The table holds calculated mean nearest-neighbour distance, elastic constant C44, formation energy and elastic constant C12 of 16 crystals that contain lanthanum. Method: MACE-MPA-0. Program: MACE.

| crystal | mean nearest-neighbour distance (Å) | C44 (GPa) | formation energy (eV/atom) | C12 (GPa) |
|---|---|---|---|---|
| LaCoPS (P4/nmm) | 2.5570 | 64.11 | -1.129 | 39.9 |
| LaYSe3 (P3m1) | 2.9258 | 30.23 | -1.861 | 53.6 |
| La2YScO6 (P3m1) | 2.2988 | 30.61 | -3.524 | 167.2 |
| LaErO3 (P3m1) | 2.3152 | 52.60 | -3.622 | 137.5 |
| La4Y2O9 (R3) | 2.3602 | 58.54 | -3.595 | 126.1 |
| La2YAl3O9 (P4/mmm) | 2.0385 | 138.26 | -3.417 | 129.5 |
| LaZnRu2 (P6_3/mmc) | 2.7598 | 23.58 | -0.172 | 146.7 |
| AcLa7 (Fm-3m) | 3.7704 | 23.43 | 0.005 | 16.2 |
| LaMgNO (P4/mmm) | 2.3389 | 57.32 | -1.795 | 56.4 |
| LaYO3 (P3m1) | 2.3431 | 62.39 | -3.596 | 132.7 |
| La2MgGeO6 (P4/mmm) | 2.0573 | 82.11 | -2.888 | 90.3 |
| La2Al8Ni (P4/mmm) | 2.8113 | 48.66 | -0.363 | 35.0 |
| LaSc2BO6 (R32) | 1.8057 | 25.40 | -3.135 | 117.7 |
| LaSc2N3 (P-3m1) | 2.3540 | 107.89 | -1.636 | 88.3 |
| LaSc2AlO6 (R32) | 1.9694 | 37.98 | -3.331 | 137.0 |
| La6LuYO12 (R-3) | 2.3108 | 44.05 | -3.653 | 75.1 |

The elastic constant C44 is highest for La2YAl3O9 (138.26 GPa) and lowest for AcLa7 (23.43 GPa). The formation energy and the elastic constant C44 show no clear relation in this table.